**Change in volume per atom, distance to the site's neighbours and substitution energy of point defects in crystals that contain oxygen**

We calculated the change in volume per atom, distance to the site's neighbours and substitution energy of 7 point defects in crystals that contain oxygen with PET-OMat-S. The calculations used UPET 0.3.1. The table gives the results.

\begin{tabular}{lrrrrr}
\hline
crystal & crystal structure & defect & change in volume (\%) & mean distance to neighbours (Å) & substitution energy (eV) \\
\hline
SiO2 & P3\_221 & Yb-doped, cell of 27 atoms & 7.58 & 2.0725 & 1.180 \\
ScAlO3 & R3c & In-doped, cell of 40 atoms & 4.04 & 2.1517 & 4.418 \\
GaAgO2 & R-3m & Pb-doped, cell of 52 atoms & 2.67 & 2.2068 & 3.349 \\
GeO2 & Pbcn & Cu-doped, cell of 24 atoms & 0.78 & 1.9753 & 4.953 \\
Sr2ZrTiO6 & I4/m & Sb-doped, cell of 40 atoms & -0.65 & 2.0237 & 6.378 \\
HfSi2SnO8 & I-4m2 & B-doped, cell of 36 atoms & -1.15 & 1.5165 & 3.500 \\
ScPO4 & I-4 & Pb-doped, cell of 24 atoms & -6.60 & 2.2621 & 7.435 \\
\hline
\end{tabular}

Crystals with a higher substitution energy tend to have a smaller change in volume per atom. Cu-doped GeO2 and B-doped HfSi2SnO8 go against this trend. The substitution energy of Cu-doped GeO2 is higher (4.953 eV against 3.500 eV). Yet its change in volume per atom is larger: 0.78 % against -1.15 %. The change in volume per atom is largest for Yb-doped SiO2, at 7.58 %, and smallest for Pb-doped ScPO4, at -6.60 %.